### Calculated volume per atom, density and density of states near the Fermi level of crystals of space group P-6m2 that contain selenium

The values below are calculated with rev-vdW-DF2 in VASP and cover the volume per atom, density and density of states near the Fermi level of 13 crystals of space group P-6m2 that contain selenium.

| crystal | volume per atom (Å³) | density (g/cm³) | DOS within 0.2 eV of the Fermi level (states/eV per atom) |
|---|---|---|---|
| NbGaTe2Se2 | 23.9 | 6.659 | 1.131 |
| Ga2SeSO | 16.8 | 5.257 | 0.144 |
| TaTlSe4 | 23.8 | 8.143 | 0.832 |
| HfTeSe | 27.3 | 7.806 | 0.348 |
| NbFeSe4 | 20.3 | 6.338 | 0.722 |
| TiReSe4 | 21.1 | 7.225 | 0.723 |
| TiReSe2S2 | 19.8 | 6.369 | 0.578 |
| Ni2SeSO | 13.4 | 6.046 | 0.745 |
| ReSnSe4 | 23.0 | 7.481 | 0.569 |
| HgPbSe2 | 36.1 | 6.514 | 0.182 |
| ZrReSe2S2 | 21.3 | 6.498 | 0.505 |
| HfReSe2S2 | 21.1 | 7.684 | 0.423 |
| Ti2SeSO | 15.0 | 4.917 | 0.695 |

The data show a broad trend in which the density is higher where the volume per atom is larger. Compared with HfReSe2S2, HgPbSe2 has a larger volume per atom (36.1 Å³ against 21.1 Å³) but a lower density (6.514 g/cm³ against 7.684 g/cm³), contrary to the trend. We obtain each density by dividing the mean atomic mass, in u, by the volume per atom, in Å³, and multiplying the quotient by 1.6605 to convert to g/cm³. Along TiReSe2S2 6.369 g/cm³, ZrReSe2S2 6.498 g/cm³, HfReSe2S2 7.684 g/cm³, one element descends its group and the density rises with each step.